## Computed minimum optical phonon frequency and density of crystals of space group P3m1

We calculated minimum optical phonon frequency and density for 9 crystals of space group P3m1. The runs used MACE-MPA-0 in MACE 0.3.16. Results are in the table. The mean atomic mass is not a calculated result. It follows from the formula.

```
crystal       min. optical phonon at Γ (cm⁻¹)  density (g/cm³)  mean atomic mass (u)
HfTi3Nb2N6                               73.8            7.888                  49.3
AgSbTeSe                                 44.8            6.678                 109.1
Ta4PtSnC4                                28.7           11.496                 108.6
Al2CoAg                                  25.8            6.158                  55.2
In3NiAg2Au9                              15.5           12.852                 159.4
TaNbWC3                                 −28.5           12.377                  82.3
HfTiSnN3                                −56.1            7.981                  64.5
Ba3SrTaNbSe9                            −62.6            5.152                  98.9
NbWMoC3                                 −74.8           10.474                  68.1
```

The density does not follow the minimum optical phonon frequency in any clear way in this set. For crystals that contain silver (3 of them), the average minimum optical phonon frequency is 28.7 cm⁻¹. For the others it is −19.9 cm⁻¹. The minimum optical phonon frequency of HfTi3Nb2N6 is the highest in the set (73.8 cm⁻¹). The minimum optical phonon frequency of NbWMoC3 is the lowest (−74.8 cm⁻¹).

Some frequencies in the table may be negative. These stand for imaginary modes, and the structure is then not stable in this form.